Each of the 11 point defects in crystals that contain germanium in the table was calculated with PBE in VASP, and the table gives the resulting density of states near the Fermi level and substitution energy.

| crystal | crystal structure | defect | DOS within 0.4 eV of the Fermi level (states/eV per atom) | substitution energy (eV) |
|---|---|---|---|---|
| W3MoSi7Ge | Amm2 | Ti-doped, cell of 24 atoms | 0.2 | -0.396 |
| SiGe3Sn2 | P3m1 | Sb-doped, cell of 24 atoms | 0.2 | 0.405 |
| Si5Ge6Pb | P3m1 | Bi-doped, cell of 36 atoms | 0.2 | 1.313 |
| GePb2C | R3m | B-doped, cell of 28 atoms | 0.3 | -1.325 |
| Si3Ge2SnC2 | P3m1 | N-doped, cell of 32 atoms | 0.1 | -1.512 |
| WSiGe | I4mm | Sn-doped, cell of 27 atoms | 0.2 | 1.179 |
| Si3Ge3C2 | R3m | Sb-doped, cell of 32 atoms | 0.1 | 0.998 |
| LaCu2Ge2 | I4/mmm | Zn-doped, cell of 25 atoms | 0.3 | 0.736 |
| GeSn | P3m1 | Bi-doped, cell of 24 atoms | 0.2 | 0.254 |
| Si5Ge3C2 | R3m | Sb-doped, cell of 30 atoms | 0.2 | 1.363 |
| Pd2SiGe | Pmc2_1 | Zn-doped, cell of 32 atoms | 0.3 | -0.220 |

In substitution energy, the table spans from N-doped Si3Ge2SnC2, at -1.512 eV, up to Sb-doped Si5Ge3C2, at 1.363 eV. The substitution energy and the density of states near the Fermi level vary largely independently of one another across the table. All defects considered here are neutral. Their energies refer to atoms exchanged with the pure elements.